### Calculated distance to the site's neighbours, substitution energy and change in volume per atom of mercury-doped crystals

The following distance to the site's neighbours, substitution energy and change in volume per atom of 8 mercury-doped crystals come from calculations I ran in the unnamed code with r2SCAN.

```
crystal,crystal structure,defect,mean distance to neighbours (Å),substitution energy (eV),change in volume (%)
In2CuAu3,P4mm,"Hg-doped, cell of 24 atoms",2.9470,0.59,1.9
AuPt,WC type,"Hg-doped, cell of 36 atoms",2.8635,-0.10,0.3
GaInSb2,Cm,"Hg-doped, cell of 24 atoms",2.7781,0.92,-0.6
InAgSe2,I-42d,"Hg-doped, cell of 40 atoms",2.6623,1.82,-0.2
Mg3Zn3SeS5,P3m1,"Hg-doped, cell of 36 atoms",2.6034,1.49,1.5
Al4As3P,Amm2,"Hg-doped, cell of 64 atoms",2.5856,2.43,0.6
Ga3InAs4,Amm2,"Hg-doped, cell of 32 atoms",2.5815,1.52,-0.2
InAgO2,R-3m,"Hg-doped, cell of 28 atoms",2.3417,4.80,1.3
```

At the top end of substitution energy is Hg-doped InAgO2 with 4.80 eV. At the bottom end is Hg-doped AuPt with -0.10 eV. Crystals with a higher substitution energy mostly have a smaller distance to the site's neighbours. Hg-doped In2CuAu3 goes against this. Its substitution energy is higher than that of Hg-doped AuPt (0.59 eV against -0.10 eV), yet its distance to the site's neighbours is larger (2.9470 Å against 2.8635 Å).

The defects are neutral, and their energies are for atoms exchanged with the pure elements.